Computed band gap, lattice parameter a and formation energy for crystals of space group Imm2

Listed below are the band gap, lattice parameter a and formation energy of 7 crystals of space group Imm2, as calculated with PBE+D3 in SIESTA. As with any set of calculations of this kind, it remains open whether every crystal can be made. Some are known only on paper.

| crystal | band gap (eV) | a (Å) | formation energy (eV/atom) |
|---|---|---|---|
| Ba3In2Se3O3 | 0.356 | 4.305 | −1.7437 |
| Al5P4N | 0.562 | 3.723 | −0.7130 |
| Al3As2P | 1.474 | 3.991 | −0.5546 |
| Al3SbAsP | 1.165 | 4.113 | −0.3908 |
| Ga3SbAsP | 0.180 | 4.120 | −0.2775 |
| ZnHg2Te3 | 0.000 | 4.536 | −0.2068 |
| In3SbAsP | 0.000 | 4.424 | −0.1851 |

On the whole, lattice parameter a and band gap move in opposite directions: where the lattice parameter a is larger, the band gap tends to be smaller. For Ba3In2Se3O3 and Ga3SbAsP the tendency is reversed: lattice parameter a 4.305 Å against 4.120 Å, band gap 0.356 eV against 0.180 eV, so Ba3In2Se3O3 has the larger lattice parameter a but the larger band gap. The lattice parameter a increases steadily down the group: Al3SbAsP 4.113 Å, Ga3SbAsP 4.120 Å, In3SbAsP 4.424 Å. For Al3SbAsP the lattice parameter a is 4.113 Å, for Ga3SbAsP it is 4.120 Å, almost the same. The band gap differs clearly, with 1.165 eV for Al3SbAsP and 0.180 eV for Ga3SbAsP. Of the entries, 3 contain aluminium. Their mean lattice parameter a is 3.942 Å, while the remaining crystals average 4.346 Å.